### Table of density and volume per atom for crystals of two elements

In the unnamed code, we ran RPBE+D4 calculations on 14 crystals of two elements. The table holds the resulting density and volume per atom. The mean atomic mass follows from the formula of each crystal, so it is not a calculated result.

```
crystal    structure  mean atomic mass (u)  density (g/cm³)  volume per atom (Å³)
BN       zinc blende                 12.41             3.55                  5.81
VN         rock salt                 32.47             6.46                  8.34
LiF        CsCl type                 12.97             2.52                  8.55
MoSi2         P6_222                 50.71             6.51                 12.93
TiSi2           Fddd                 34.68             4.24                 13.57
BeTe     zinc blende                 68.31             5.28                 21.48
GaAs        wurtzite                 72.32             5.40                 22.25
CdS      zinc blende                 72.23             4.79                 25.05
CdS         wurtzite                 72.23             4.78                 25.09
HgS      zinc blende                116.33             7.46                 25.89
InAs        wurtzite                 94.87             5.54                 28.43
HgSe     zinc blende                139.78             7.89                 29.42
CdTe     zinc blende                120.00             5.76                 34.61
CsI        CsCl type                129.91             4.19                 51.51
```

- The largest volume per atom in the table belongs to CsI and the smallest volume per atom to BN.
- If you compare the mean atomic mass and the volume per atom column, you will see that a higher mean atomic mass mostly goes with a larger volume per atom.
- GaAs and CdS (wurtzite) go against this tendency. The mean atomic mass is 72.32 u for GaAs and 72.23 u for CdS (wurtzite), so it is higher for GaAs, but the volume per atom of GaAs is smaller: 22.25 Å³ compared with 25.09 Å³.